**Computed density of states near the Fermi level and Fermi velocity for crystals that contain copper**

The following table presents calculated values of the density of states near the Fermi level and Fermi velocity for 12 crystals that contain copper. The calculations were performed in PySCF with PBE. Structural relaxation had been carried out beforehand with PBEsol, and the resulting structures were used without further change. Whereas the other quantities were calculated, the mean atomic mass is fixed by the chemical formula.

| crystal | structure | DOS within 0.2 eV of the Fermi level (states/eV per atom) | mean Fermi velocity (×10⁵ m/s) | mean atomic mass (u) |
|---|---|---|---|---|
| CuAu2 | P-3m1 | 0.28 | 11.749 | 152 |
| Al2CoCu | Heusler | 0.52 | 5.446 | 44 |
| CuIr | WC type | 1.20 | 3.004 | 128 |
| Al3Cu | Cu3Au type | 0.35 | 12.346 | 36 |
| AlCuAg | half-Heusler | 0.38 | 11.594 | 66 |
| CuRu3 | P4/mmm | 1.22 | 4.024 | 92 |
| AlCuAg | P3m1 | 0.30 | 9.440 | 66 |
| CuSbSe2 | P3m1 | 0.49 | 4.038 | 86 |
| CuSn | NiAs type | 0.33 | 11.627 | 91 |
| CuAu2Sn | P-6m2 | 0.34 | 9.563 | 144 |
| InCu | P3m1 | 0.37 | 8.861 | 89 |
| AlCu | CsCl type | 0.31 | 9.111 | 45 |

- As a general tendency, rather than a rule, the crystals with a higher Fermi velocity are those with a lower density of states near the Fermi level.
- The tendency does not hold for Al3Cu and AlCuAg (P3m1). The Fermi velocity is 12.346 ×10⁵ m/s for Al3Cu and 9.440 ×10⁵ m/s for AlCuAg (P3m1), but the density of states near the Fermi level of Al3Cu, 0.35 states/eV per atom, is higher than the 0.30 states/eV per atom of AlCuAg (P3m1).
- Among these crystals, the Fermi velocity is highest for Al3Cu (12.346 ×10⁵ m/s) and lowest for CuIr (3.004 ×10⁵ m/s).
- CuRu3 and CuSbSe2 have nearly the same Fermi velocity (4.024 ×10⁵ m/s and 4.038 ×10⁵ m/s), yet their density of states near the Fermi level differs clearly (1.22 states/eV per atom against 0.49 states/eV per atom).